We calculated volume per atom and density for 6 crystals of space group P4_2/m. The method was PBE and the program was the unnamed code. The results are collected in the table below. As a rule, PBE overestimates volumes slightly. The densities it gives are then slightly too low.

```
crystal   volume per atom (Å³)  density (g/cm³)
B                         6.89              2.6
AlH2                     12.10              1.3
P                        20.51              2.5
Pd3PtSe4                 20.55              8.4
PdPtSe2                  20.58              9.3
Ge                       22.06              5.5
```

Of all the crystals here, PdPtSe2 has the highest density, with 9.3 g/cm³. The lowest density is found for AlH2, with 1.3 g/cm³. The volume per atom and the density tend to move together. A crystal with a larger volume per atom usually has a higher density as well.

AlH2 and B go against this tendency. AlH2 has the larger volume per atom of the two (12.10 Å³ and 6.89 Å³), but its density of 1.3 g/cm³ is lower than that of B, which is 2.6 g/cm³. Density is mass per volume, and per atom this reads as mean atomic mass divided by volume per atom. In u and Å³ the ratio is multiplied by 1.6605 to give g/cm³. A useful pair is P and PdPtSe2. Their volume per atom is almost equal (20.51 Å³ and 20.58 Å³), but the density is 2.5 g/cm³ for P and 9.3 g/cm³ for PdPtSe2.